### Computed density, elastic constant C44 and formation energy for crystals that contain ruthenium

For 10 crystals that contain ruthenium, the density, elastic constant C44 and formation energy were calculated with r2SCAN using GPAW 26.7.0. The results are tabulated below. The mean atomic mass in the table was not calculated in these runs. It follows from the formula.

```
crystal,density (g/cm³),mean atomic mass (u),C44 (GPa),formation energy (eV/atom)
HfRu (CsCl type),13.7,139.8,86.83,-0.87
TiRu (CsCl type),8.5,74.5,92.59,-0.84
Al2Ru (I4/mmm),6.2,51.7,180.23,-0.74
AlRu (CsCl type),8.0,64.0,135.33,-0.71
Al2Ru (antifluorite),5.2,51.7,43.43,-0.36
VRu (CsCl type),9.3,76.0,101.09,-0.26
TaRu3 (Cu3Au type),13.8,121.0,180.99,-0.20
GaRu3 (Cu3Au type),11.2,93.2,74.93,0.13
Ni3Ru (Cu3Au type),10.2,69.3,146.77,0.20
Pd3Ru (Cu3Au type),11.9,105.1,121.10,0.22
```

Comparing the elastic constant C44 with the formation energy gave no clear pattern for this set. TaRu3 came out with the highest elastic constant C44 (180.99 GPa), while Al2Ru (antifluorite) had the lowest elastic constant C44 (43.43 GPa).